Elastic constant C13 and maximum zone-centre phonon frequency without LO shift in crystals that contain gallium

This table reports calculated elastic constant C13 and maximum zone-centre phonon frequency without LO shift for 11 crystals that contain gallium. The calculations used PET-OMat-S in UPET. The mean atomic mass follows from the formula alone and was not calculated.

```
crystal            C13 (GPa)  max. phonon at Γ, no LO shift (cm⁻¹)  mean atomic mass (u)
Cr3Ga2Mo3 (R32)          156                                264.34                 72.91
Ga2PtRu (P4/mmm)         126                                234.15                108.90
Zn2Ga2C3 (R3m)            85                                576.81                 43.75
Ga2Ag3Au3 (P-6m2)         82                                153.97                131.75
Ga4InN5 (R3m)             69                                687.94                 46.37
SrGaCO2 (P4/mmm)          68                                764.36                 40.27
GaB3As2N2 (R3m)           55                                925.80                 35.00
ZnAlGa (R-3m)             41                                236.95                 54.03
Al4GaInAs6 (P3m1)         31                                369.39                 61.83
Al4GaSb2As3 (R3m)         29                                356.62                 64.59
GaNiSn (I4mm)             28                                158.17                 82.38
```

Among the entries, the highest elastic constant C13 belongs to Cr3Ga2Mo3, at 156 GPa, and the lowest to GaNiSn, at 28 GPa. Sorting the crystals by mean atomic mass does not produce any clear ordering in elastic constant C13.